Using VASP with SCAN, we computed the formation energy and mean nearest-neighbour distance for a set of 7 crystals that contain strontium, listed in the table that follows. The mean atomic mass in the table is not a calculated result but follows directly from each formula.

```
crystal     structure  formation energy (eV/atom)  mean nearest-neighbour distance (Å)  mean atomic mass (u)
SrCaTi2O6       Fm-3m                       -3.51                                2.100                    32
SrCaSn2O6      P4/mmm                       -2.45                                2.184                    46
K3Sr       Cu3Au type                        0.11                                4.618                    51
SrZrSeO2       P4/mmm                       -2.84                                2.387                    58
Sr4Te3S         Pm-3m                       -2.02                                3.282                    96
SrPb3O4         Pm-3m                       -1.53                                2.597                    97
SrGa2Ir3       P6/mmm                       -0.53                                2.627                   134
```

The formation energy and the mean nearest-neighbour distance follow each other fairly well. A higher formation energy usually means a larger mean nearest-neighbour distance. An exception to this trend shows up with SrCaSn2O6 and SrZrSeO2. Although SrCaSn2O6 has the higher formation energy of the two (-2.45 eV/atom against -2.84 eV/atom), its mean nearest-neighbour distance is smaller, at 2.184 Å against 2.387 Å.

Calculations like these don't tell us whether all of these crystals can actually be made, and some of them exist only on paper.